This section collects mean nearest-neighbour distance and surface energy for 6 films that contain gallium. All values are my own PET-MAD-S 1.6 results from UPET.

| crystal | crystal structure | film | mean nearest-neighbour distance (Å) | surface energy (J/m²) |
|---|---|---|---|---|
| AlGaAu(11-20) | R-3m | 8.5 Å | 2.60 | 1.1 |
| GaInSbN(11-20) | R3m | 5.8 Å | 2.13 | 0.5 |
| Al2Ga3Sb5(11-20) | R3m | 8.8 Å | 2.65 | 0.6 |
| GaP(110) | zinc blende | 15.6 Å | 2.34 | 0.9 |
| Ga5W2(100) | P4/mbm | 9.1 Å | 2.60 | 1.6 |
| ScAl2GaO6(10-10) | P-3m1 | 5.4 Å | 1.85 | 1.2 |

There is no evident tendency linking mean nearest-neighbour distance and surface energy among these entries.